### Elastic constant C11, longitudinal speed of sound and linear thermal expansion coefficient at 300 K of crystals that contain selenium

The calculations cover 12 crystals that contain selenium. They were run with PBEsol in VASP. The table collects the resulting elastic constant C11, longitudinal speed of sound and linear thermal expansion coefficient at 300 K.

| crystal | structure | C11 (GPa) | longitudinal speed of sound (km/s) | linear thermal expansion at 300 K (×10⁻⁶/K) |
|---|---|---|---|---|
| CdPb3Se4 | R-3m | 87.07 | 3.329 | 19 |
| MgCdSe2 | R3m | 75.74 | 3.944 | 5 |
| GePbTeSe | R3m | 90.25 | 3.313 | 15 |
| RbAu3Se2 | P-3m1 | 30.89 | 1.758 | 35 |
| CoSe2 | Pa-3 | 268.53 | 5.579 | 10 |
| Ga2Se3 | R-3c | 115.81 | 4.109 | 13 |
| NaGaSe2 | R-3m | 95.78 | 4.148 | 21 |
| TiSe | WC type | 199.61 | 6.263 | 9 |
| NiAsSe | P2_13 | 227.80 | 5.292 | 10 |
| ZrSiSe | P4/nmm | 237.30 | 6.120 | 9 |
| MgPbSe2 | R-3m | 93.65 | 3.882 | 17 |
| In2CdSe4 | I-4 | 39.76 | 2.999 | 9 |

The longitudinal speed of sound and the elastic constant C11 tend to go together. A higher longitudinal speed of sound mostly comes with a higher elastic constant C11. An exception appears with MgCdSe2 and GePbTeSe. Of the two, MgCdSe2 has the higher longitudinal speed of sound: 3.944 km/s versus 3.313 km/s. Its elastic constant C11, however, is lower: 75.74 GPa versus 90.25 GPa. We see the same break with TiSe and CoSe2. For TiSe, the longitudinal speed of sound is 6.263 km/s. For CoSe2, it is 5.579 km/s. So TiSe has the higher longitudinal speed of sound of the two. Still, its elastic constant C11 is lower: 199.61 GPa for TiSe and 268.53 GPa for CoSe2.